## Crystals of four elements: maximum zone-centre phonon frequency without LO shift, elastic constant C13 and Debye temperature

We calculated the maximum zone-centre phonon frequency without LO shift, elastic constant C13 and Debye temperature of 11 crystals of four elements with PET-OMAD-S in UPET, and the results are listed below.

| crystal | structure | max. phonon at Γ, no LO shift (cm⁻¹) | C13 (GPa) | elastic Debye temperature (K) |
|---|---|---|---|---|
| Si5GeSnC5 | R3 | 778.71 | 71.3 | 730 |
| Al2Ga4P3N3 | P3m1 | 684.36 | 69.0 | 483 |
| TaNb2V2N5 | R3m | 614.11 | 258.0 | 563 |
| Y2Sc2InN5 | R3m | 604.21 | 92.7 | 614 |
| HfTiTaN3 | P-3m1 | 593.59 | 225.2 | 513 |
| Hf2TiNbN4 | R3m | 568.50 | 205.9 | 548 |
| AlGa3P3N | R3m | 554.14 | 52.2 | 466 |
| NaMoSO | R3m | 497.19 | 57.6 | 432 |
| Al2In2Sb3P | R3m | 404.18 | 32.0 | 230 |
| AlIn3Sb3P | P3m1 | 307.58 | 27.4 | 219 |
| NaAgHgTe2 | P-4m2 | 197.17 | 31.1 | 148 |

No crystal here goes above the elastic constant C13 of TaNb2V2N5, which is 258.0 GPa, or below that of AlIn3Sb3P, which is 27.4 GPa. If you sort the crystals by elastic constant C13, the Debye temperature generally climbs along with it, if not at every single step. Not all crystals follow this pattern. The elastic constant C13 is higher for HfTiTaN3 (225.2 GPa) than for Si5GeSnC5 (71.3 GPa), whereas the Debye temperature of HfTiTaN3 (513 K) is lower than that of Si5GeSnC5 (730 K). On average, the elastic constant C13 is 150.5 GPa for the 6 crystals that contain nitrogen and 43.9 GPa for the rest.